## Carbon vacancies compared by maximum shift of a host atom and defect formation energy

VASP 6.6.1 calculations with PBEsol gave the maximum shift of a host atom and defect formation energy of the 14 carbon vacancies in the table.

```
crystal    crystal structure                                                                                         defect  max. shift of a host atom (Å)  defect formation energy (eV)
AlInTeC                  R3m                                                                    C vacancy, cell of 27 atoms                          0.731                        −0.178
BaC2S2N2                C2/c                                                                    C vacancy, cell of 27 atoms                          1.103                         1.820
Nb2CN                   Imma                                                      C vacancy (site 2 of 2), cell of 31 atoms                          0.077                        −0.016
Si3PbC4                 Pmm2                                                     C vacancy (next to 2 Si), cell of 31 atoms                          0.251                         0.784
HfNb3C4                 R-3m                                                     C vacancy (next to 6 Nb), cell of 31 atoms                          0.068                         0.236
HfTaNbC3                P3m1                                            C vacancy (next to 3 Hf and 3 Ta), cell of 23 atoms                          0.072                         1.180
SiC3                     R3m  C vacancy (next to 3 C and 1 Si), −0.75% biaxial strain in the (0001) plane, cell of 27 atoms                          0.370                         3.001
W4MoC5                    Cm                                                      C vacancy (site 4 of 5), cell of 29 atoms                          0.045                         2.751
ZrHf5C6                 C2/m                                            C vacancy (next to 4 Hf and 2 Zr), cell of 23 atoms                          0.077                         1.490
Zr2TaC              P6_3/mmc                                                                    C vacancy, cell of 31 atoms                          0.094                         2.018
NbC                   I4/mmm                           C vacancy, +1.6% biaxial strain in the (001) plane, cell of 31 atoms                          0.141                         0.227
Zr2Hf2C3N               R-3m                                            C vacancy (next to 3 Hf and 3 Zr), cell of 31 atoms                          0.077                         1.862
ZrHfAl4C5                R3m                                                      C vacancy (site 3 of 5), cell of 32 atoms                          0.120                         1.332
SnC                 wurtzite                                                                    C vacancy, cell of 35 atoms                          0.078                         2.210
```

The C vacancy in BaC2S2N2 has the largest maximum shift of a host atom in the table (1.103 Å), and the C vacancy in W4MoC5 has the smallest maximum shift of a host atom (0.045 Å). The table shows no clear relation between defect formation energy and maximum shift of a host atom. All defects are neutral. Defect energies refer to exchange of atoms with the pure elements.